The following table gives band gaps for 8 crystals that contain oxygen. These are calculated values, obtained with Quantum ESPRESSO at the LDA level. Structural relaxation was carried out separately, with r2SCAN, prior to these calculations. The mean atomic mass is derived from the formula, not from the calculations.

| crystal | mean atomic mass (u) | band gap (eV) |
|---|---|---|
| HfTiO4 (P2/c) | 48 | 3.0 |
| Si2Sn2SO7 (Cm) | 36 | 0.9 |
| PtO2 (Pnnm) | 76 | 0.5 |
| ZrTiO4 (P2_1) | 34 | 2.5 |
| NaLaZr2O6 (Pmma) | 44 | 3.5 |
| BaSrZr2O6 (Pmma) | 50 | 3.3 |
| Cu6AsPO8 (P23) | 38 | 0.0 |
| GeSnO4 (Cmmm) | 43 | 1.0 |

For band gap, the extremes are NaLaZr2O6 at 3.5 eV and Cu6AsPO8 at 0.0 eV, the former being the largest and the latter the smallest in the table. Comparing mean atomic mass with band gap across the table shows no obvious pattern. The 3 crystals that contain zirconium have a mean band gap of 3.1 eV, against 1.1 eV for the remainder.